Notes on crystals of space group R-3m: c-axis lattice thermal conductivity at 300 K, volume per atom and lattice parameter c

This table gives the c-axis lattice thermal conductivity at 300 K, volume per atom and lattice parameter c of 7 crystals of space group R-3m. The values are results of calculations with PET-MAD-S 1.6+D3(BJ) in UPET.

```
crystal  c-axis lattice thermal conductivity at 300 K (W/(m K))  volume per atom (Å³)   c (Å)
NaCoO2                                                       16                 9.156  15.436
LiAlO2                                                       12                 7.816  14.017
BeTe                                                          3                23.328  20.806
HfS2                                                          2                22.760  17.891
MgTe                                                          2                32.318  21.001
ZnTe                                                          1                27.383  20.733
CdI2                                                          1                35.554  20.523
```

We may divide the table into two groups. The 3 crystals that contain tellurium have a mean c-axis lattice thermal conductivity at 300 K of 2 W/(m K). The others have one of 8 W/(m K). An inverse trend is visible. Crystals with a larger volume per atom mostly show a lower c-axis lattice thermal conductivity at 300 K. Compare NaCoO2 and LiAlO2. The volume per atom of NaCoO2 is larger, at 9.156 Å³ against 7.816 Å³. Yet its c-axis lattice thermal conductivity at 300 K is higher: 16 W/(m K) against 12 W/(m K).